## Computed maximum zone-centre phonon frequency without LO shift and refractive index: crystals that contain oxygen

We calculated the maximum zone-centre phonon frequency without LO shift and refractive index for 9 crystals that contain oxygen and collected the results in the table below. The method was r2SCAN+D3(BJ), and the program was the unnamed code.

```
crystal         structure  max. phonon at Γ, no LO shift (cm⁻¹)  long-wavelength refractive index
HfGeO4             P6_3mc                                  1038                             1.487
TiGeO4             P6_3mc                                  1058                             1.585
SrO2                 Cmcm                                   889                             1.637
Li2O         antifluorite                                   565                             1.653
GeO2                 Pbcn                                   829                             2.019
LuNbO4             I4_1/a                                   802                             2.149
Zr3HfO8             P-42m                                   724                             2.236
KNbO3                P4mm                                   608                             2.268
SrTiO3   cubic perovskite                                   543                             2.372
```

Next we compared the refractive index with the maximum zone-centre phonon frequency without LO shift. Crystals with a higher refractive index mostly had a lower maximum zone-centre phonon frequency without LO shift, though not in every case. The trend did not hold for every pair. LuNbO4 had the higher refractive index (2.149 against 1.653), yet its maximum zone-centre phonon frequency without LO shift (802 cm⁻¹) was higher than that of Li2O (565 cm⁻¹).

Of all the crystals, TiGeO4 had the highest maximum zone-centre phonon frequency without LO shift (1058 cm⁻¹), while SrTiO3 had the lowest (543 cm⁻¹). The 3 crystals that contain germanium had a mean maximum zone-centre phonon frequency without LO shift of 975 cm⁻¹. For the other crystals the mean was 688 cm⁻¹.